## Effective hole mass, band gap and volume per atom across crystals that contain selenium, computed values

The values in the table are computed ones: the effective hole mass, band gap and volume per atom of 12 crystals that contain selenium, from optB88-vdW runs in CP2K 2026.2. The mean atomic mass is not a calculated property here. It is taken straight from the composition given by the formula.

<table>
<tr><th>crystal</th><th>hole mass (mₑ)</th><th>mean atomic mass (u)</th><th>band gap (eV)</th><th>volume per atom (Å³)</th></tr>
<tr><td>SeO2 (P4_12_12)</td><td>9.032</td><td>36.99</td><td>2.60</td><td>14.7</td></tr>
<tr><td>LiTaSe2 (P6_3/mmc)</td><td>0.777</td><td>86.46</td><td>0.70</td><td>18.4</td></tr>
<tr><td>TaCu3Se4 (P-43m)</td><td>0.638</td><td>85.93</td><td>1.58</td><td>23.3</td></tr>
<tr><td>Al2SeS (P6_3mc)</td><td>0.517</td><td>41.25</td><td>1.30</td><td>23.7</td></tr>
<tr><td>NaInSe2 (R-3m)</td><td>0.645</td><td>73.94</td><td>0.86</td><td>24.9</td></tr>
<tr><td>Ge5Te2SeS2 (I4mm)</td><td>0.228</td><td>76.14</td><td>0.57</td><td>25.5</td></tr>
<tr><td>CaSe (rock salt)</td><td>0.396</td><td>59.52</td><td>2.04</td><td>26.0</td></tr>
<tr><td>LiInSe2 (P-4m2)</td><td>0.388</td><td>69.93</td><td>1.05</td><td>26.7</td></tr>
<tr><td>SnPSe3 (C2/m)</td><td>0.432</td><td>77.32</td><td>0.30</td><td>29.5</td></tr>
<tr><td>ZnPbSe2 (P3m1)</td><td>0.458</td><td>107.63</td><td>0.62</td><td>31.2</td></tr>
<tr><td>Pb4TeSeS2 (Pm)</td><td>0.252</td><td>137.44</td><td>0.45</td><td>32.0</td></tr>
<tr><td>Pb5Te2SeS2 (I4mm)</td><td>0.343</td><td>143.43</td><td>0.75</td><td>32.5</td></tr>
</table>

The effective hole mass spans the range from 0.228 mₑ for Ge5Te2SeS2 to 9.032 mₑ for SeO2. Crystals with a larger volume per atom tend to have a smaller effective hole mass, though this is not a strict rule. Compare ZnPbSe2 with Ge5Te2SeS2. Although ZnPbSe2 has a larger volume per atom (31.2 Å³ versus 25.5 Å³), its effective hole mass is larger (0.458 mₑ versus 0.228 mₑ).